Computed density and band gap, crystals that contain lutetium

Entries: 12 crystals that contain lutetium. Columns: density and band gap, as calculated with PBE+D3 in CP2K 2026.2.

```
crystal      structure  density (g/cm³)  band gap (eV)
LuS          rock salt            9.054          0.000
LuTe         rock salt            9.245          0.000
LuS        zinc blende            6.608          0.000
K2LuAgCl6        Fm-3m            3.306          3.434
Lu3GaO6             R3            8.981          3.718
LuF3             P-3m1            6.790          6.857
NaLuSeS         I4_1md            5.753          1.962
La2LuAlO6         C2/m            7.431          3.725
Lu2GaInO6           R3            8.267          2.514
LuGaIn2O6           R3            7.551          1.876
LuS           wurtzite            6.721          0.000
LuBiO3            P3m1            9.954          1.535
```

Across these entries the band gap and the density vary without a clear pattern between them. The mean density is 8.437 g/cm³ among the 5 crystals that contain oxygen and 6.782 g/cm³ among the rest.

As is usual for PBE+D3, the calculated band gaps tend to fall short of measured ones.